### Table of density, minimum direct gap and volume per atom for crystals that contain potassium

Below are the density, minimum direct gap and volume per atom of 10 crystals that contain potassium. All values were calculated with r2SCAN using GPAW.

| crystal | density (g/cm³) | minimum direct gap (eV) | volume per atom (Å³) |
|---|---|---|---|
| K2AgSbCl6 (Fm-3m) | 2.9 | 2.66 | 29.560 |
| KIO3 (R3m) | 4.0 | 2.86 | 17.883 |
| KGeI3 (R3m) | 3.7 | 1.17 | 43.928 |
| KNaSe (P4/nmm) | 2.5 | 2.67 | 31.424 |
| K2SeBr6 (Fm-3m) | 3.7 | 2.23 | 31.963 |
| KTaS3 (R3m) | 4.5 | 2.01 | 23.402 |
| KInSe2 (P-4m2) | 3.7 | 1.35 | 34.756 |
| K3InF6 (Fm-3m) | 3.1 | 6.33 | 18.507 |
| KAuSe (Cmcm) | 5.8 | 2.49 | 29.948 |
| K4ZnAs2 (C222_1) | 2.6 | 1.33 | 33.297 |

None of the other crystals reaches the minimum direct gap of K3InF6, which is 6.33 eV, and none goes below that of KGeI3, which is 1.17 eV. As a rough rule here, the larger the volume per atom, the smaller the minimum direct gap. KNaSe and KTaS3 go against this. The volume per atom of KNaSe is larger (31.424 Å³ versus 23.402 Å³), but its minimum direct gap, 2.67 eV, is larger than the 2.01 eV of KTaS3.